Here we summarize r2SCAN+rVV10 calculations in VASP of the electron affinity and energy above the bulk for 6 sheets that contain hydrogen.

| crystal | form | electron affinity (eV) | energy above the bulk (J/m²) |
|---|---|---|---|
| SiH | 2 layers | 2.9 | 0.2 |
| GeH | 3 layers | 3.6 | 0.2 |
| SnPHO3 | single layer | 1.9 | 0.4 |
| CdH2O2 | 4 layers | 2.1 | 0.6 |
| FeH2O2 | 2 layers | 1.0 | 0.7 |
| NiH2O2 | 3 layers | 0.9 | 0.7 |

Crystals with a higher energy above the bulk mostly have a smaller electron affinity, though the trend is not strict. Compare CdH2O2 and SnPHO3. The energy above the bulk is higher for CdH2O2 (0.6 J/m² against 0.4 J/m²), but the electron affinity of CdH2O2 is larger (2.1 eV against 1.9 eV), contrary to the trend.